We computed the net spin moment per atom, elastic constant C11, Young's modulus and band gap of 8 crystals of three elements with rVV10 in the unnamed plane-wave code. The values are listed below.

\begin{tabular}{lrrrrr}
\hline
crystal & structure & net moment per atom (μB) & C11 (GPa) & Young's modulus (GPa) & band gap (eV) \\
\hline
Li2ReCl6 & R-3 & 0.333 & 36 & 29.94 & 0.92 \\
CdCoSe2 & P-4m2 & 0.729 & 56 & 27.84 & 0.00 \\
VCrTe4 & P-3m1 & 0.611 & 70 & 41.93 & 0.00 \\
CoCuSe2 & P-4m2 & 0.513 & 73 & 38.84 & 0.00 \\
FeH2O2 & P-3m1 & 0.800 & 112 & 75.27 & 0.29 \\
Ga2CoS4 & P-3m1 & 0.143 & 116 & 57.76 & 0.00 \\
CrCo2S4 & P-42m & 0.263 & 127 & 40.75 & 0.00 \\
NiH2O2 & P-3m1 & 0.400 & 167 & 96.60 & 1.18 \\
\hline
\end{tabular}

In most cases, a higher elastic constant C11 goes together with a higher Young's modulus. CrCo2S4 is an exception to this trend: its elastic constant C11 is higher than that of FeH2O2 (127 GPa against 112 GPa), yet its Young's modulus is lower (40.75 GPa against 75.27 GPa). At the two ends of the range in elastic constant C11 are NiH2O2, with 167 GPa, and Li2ReCl6, with 36 GPa.